We calculated the maximum atomic spin moment and density of states near the Fermi level of 8 crystals of two elements. The method was r2SCAN. The program was GPAW 26.7.0. The results are collected in the table below. All structures had been relaxed in advance. That relaxation used PBE, a different method. The average atomic mass is given for reference. It follows from the formula of each crystal.

| crystal | max. spin moment of an atom (μB) | mean atomic mass (u) | DOS within 0.2 eV of the Fermi level (states/eV per atom) |
|---|---|---|---|
| NiPt (WC type) | 0.99 | 126.9 | 1.249 |
| TiCu (C2/m) | 0.64 | 55.7 | 0.974 |
| FeGe (P2_13) | 1.99 | 64.2 | 0.763 |
| FePb (P2_13) | 2.95 | 131.5 | 0.683 |
| NiPd (NiAs type) | 0.99 | 82.6 | 1.458 |
| NiPd (R-3m) | 1.07 | 82.6 | 0.534 |
| MnAu2 (I4/mmm) | 4.03 | 149.6 | 0.313 |
| ScNi5 (P6/mmm) | 0.54 | 56.4 | 0.747 |

The maximum atomic spin moment is largest for MnAu2. Its value is 4.03 μB. The maximum atomic spin moment is smallest for ScNi5. Its value is 0.54 μB. There is a tendency in the table. Crystals with a higher mean atomic mass generally show a larger maximum atomic spin moment. It holds for most crystals, but not necessarily for all. Take NiPt and FeGe as a counterexample. Their mean atomic mass values are 126.9 u and 64.2 u. Their maximum atomic spin moment values are 0.99 μB and 1.99 μB. So NiPt has the higher mean atomic mass, but its maximum atomic spin moment is smaller. Take the 4 crystals that contain nickel. Their maximum atomic spin moment averages 0.90 μB. The other crystals average 2.40 μB.